Volume per atom and density for a set of crystals that contain nitrogen

Table 1 lists the volume per atom and density of 9 crystals that contain nitrogen, calculated at the MACE-MPA-0 level with MACE 0.3.16.

| crystal | volume per atom (Å³) | density (g/cm³) |
|---|---|---|
| HfTa3Cr2N6 (Pmm2) | 10.4 | 12.1 |
| TiTaWN3 (P-62c) | 10.5 | 12.0 |
| Hf2NbVN4 (Pmm2) | 10.8 | 10.7 |
| TaN (P-62m) | 11.2 | 14.5 |
| Ga3AlN4 (Pmc2_1) | 11.4 | 5.3 |
| Zr3HfRu2N6 (P-3m1) | 11.7 | 8.7 |
| AlBPN (P3m1) | 11.7 | 2.9 |
| Zr5VN6 (C2/m) | 11.8 | 6.9 |
| Sn3N4 (P31c) | 17.3 | 5.7 |

Crystals with a higher density tend to have a smaller volume per atom. For TaN and TiTaWN3, the trend does not hold: the density is 14.5 g/cm³ for TaN and 12.0 g/cm³ for TiTaWN3, whereas the volume per atom is 11.2 Å³ and 10.5 Å³, respectively, so the volume per atom of TaN is larger.

TaN is denser than TiTaWN3 even though its volume per atom is larger. The reason is the mean atomic mass, 97.48 u for TaN against 75.78 u for TiTaWN3, which enters the density directly as mean mass divided by volume per atom. Likewise, Zr5VN6 shows a higher density than Ga3AlN4 (6.9 g/cm³ and 5.3 g/cm³, respectively) but a volume per atom that is larger (11.8 Å³ against 11.4 Å³). Despite occupying more volume per atom, Zr5VN6 exceeds Ga3AlN4 in density. Its atoms weigh 49.26 u on average, compared with 36.52 u for Ga3AlN4, and since density is mean atomic mass over volume per atom, this larger mass decides the comparison.